I ran rVV10 calculations in VASP 6.6.1 for 19 crystals that contain chlorine, and the table gives the maximum atomic spin moment and band gap that came out of them.

| crystal | structure | max. spin moment of an atom (μB) | band gap (eV) |
|---|---|---|---|
| MnCl2 | P4/mmm | 4.21 | 0.0 |
| FeBrCl | P-3m1 | 3.49 | 0.0 |
| Mg2FeBr5Cl | P3m1 | 3.47 | 0.0 |
| FeBrCl | P3m1 | 3.49 | 0.0 |
| Cd2FeBr5Cl | P3m1 | 3.48 | 0.0 |
| WMoBi2Cl2 | P-6m2 | 0.77 | 0.0 |
| Mn2PCl | P3m1 | 3.64 | 0.0 |
| WMoSb2Cl2 | P-6m2 | 0.45 | 0.0 |
| VMoCl6 | P-31m | 1.61 | 0.0 |
| MnCl3 | P3_212 | 3.65 | 0.2 |
| Au2ReCl6 | R-3 | 2.20 | 0.3 |
| CoCl2 | C2/m | 2.48 | 0.4 |
| CuH12C4N20Cl2 | P4nc | 0.62 | 0.7 |
| Na2ReCl6 | R-3 | 2.33 | 0.9 |
| CrAlCl2O2 | Pmm2 | 2.81 | 1.1 |
| MoCl3 | C2/m | 1.57 | 1.3 |
| VCl2 | C2/m | 2.50 | 1.4 |
| MnCl2 | CdI2 type | 4.45 | 1.5 |
| MnZnCl4 | C2/m | 4.43 | 1.6 |

The maximum atomic spin moment ranges from 0.45 μB for WMoSb2Cl2 to 4.45 μB for MnCl2 (CdI2 type). As far as this table goes, the band gap does not follow the maximum atomic spin moment in any recognisable way.